# Computed densities of states near the Fermi level for a set of crystals that contain silver

The densities of states near the Fermi level given below for 13 crystals that contain silver were obtained from HSE06 calculations performed with the unnamed code. The crystal structures had previously been relaxed with r2SCAN. The mean atomic mass listed in the table is not a calculated quantity but follows directly from the chemical formula.

```
crystal    structure  DOS within 0.2 eV of the Fermi level (states/eV per atom)  mean atomic mass (u)
Ag3Pd       P6_3/mmc                                                       0.25                107.51
AgAu3           Pmm2                                                       0.21                174.69
AgAuPd2Sn       P3m1                                                       0.35                127.28
Al3Cu3Ag         R3m                                                       0.22                 54.21
AgPtBi2        P-3m1                                                       0.30                180.23
MgAg3       P6_3/mmc                                                       0.19                 86.98
Al3Cu2Ag      P4/mmm                                                       0.26                 52.65
Ag3Au       P6_3/mmc                                                       0.26                130.15
Sc5NiAg4      P4/mmm                                                       0.59                 71.50
CaAg2Ge2      I4/mmm                                                       0.25                 80.22
In2Ni3Ag      P6/mmm                                                       0.46                 85.60
InAg2Au       P4/mmm                                                       0.24                131.88
Cu3Ag           Cmmm                                                       0.24                 74.63
```

Sc5NiAg4 shows the highest density of states near the Fermi level of all entries, 0.59 states/eV per atom. At the other end of the range lies MgAg3, with 0.19 states/eV per atom. No clear relation between the density of states near the Fermi level and the mean atomic mass is apparent in this table.